The birefringence and maximum zone-centre phonon frequency without LO shift of 11 crystals that contain potassium are listed in the table below. All values were calculated with r2SCAN in the unnamed code.

\begin{tabular}{lrrr}
\hline
crystal & structure & birefringence, extraordinary less ordinary index & max. phonon at Γ, no LO shift (cm⁻¹) \\
\hline
K3NbO8 & I-42m & 0.0046 & 911.57 \\
K2TaBiO6 & Fm-3m & 0.0000 & 839.34 \\
K2Na3Br5 & I4/mmm & -0.0059 & 197.06 \\
KTaO3 & R-3 & -0.2496 & 791.13 \\
K2SiF6 & Fm-3m & 0.0000 & 733.22 \\
KTaO3 & cubic perovskite & 0.0000 & 530.08 \\
KSn2Cl5 & I4/mcm & -0.2468 & 259.90 \\
KNaNb2O6 & R3m & -0.0938 & 924.00 \\
KH & rock salt & 0.0000 & 480.13 \\
KMg2InS4 & I-42m & -0.0274 & 332.96 \\
KCaCO3F & P-6m2 & -0.1161 & 1474.81 \\
\hline
\end{tabular}

A clear correlation between birefringence and maximum zone-centre phonon frequency without LO shift is not found in the present data. Nearly matching birefringences (-0.2496 and -0.2468) are found for KTaO3 (R-3) and KSn2Cl5, yet their maximum zone-centre phonon frequencies without LO shift of 791.13 cm⁻¹ and 259.90 cm⁻¹ are clearly distinct.